This brief covers 10 crystals of space group P3m1 that contain antimony. The Fermi velocity and lattice parameter a in the table come from my PBE calculations in VASP 6.6.1.

```
crystal	mean Fermi velocity (×10⁵ m/s)	a (Å)
SnPbSbN	10.017	3.43
HfPbSbN	8.193	3.48
CoCuSbP	4.993	3.69
NiPdBiSb	6.191	4.13
CdPdPtSb	7.926	4.15
NaPdPtSb	5.012	4.22
InAuSb2	5.946	4.38
HfHgSbN	3.110	4.43
ZrHgSbN	2.762	4.62
HgMoSbN	4.507	4.81
```

On the whole, a higher Fermi velocity mostly comes with a smaller lattice parameter a here. Compare CdPdPtSb with CoCuSbP: CdPdPtSb has the higher Fermi velocity (7.926 ×10⁵ m/s versus 4.993 ×10⁵ m/s), but a lattice parameter a (4.15 Å) that is larger than that of CoCuSbP (3.69 Å).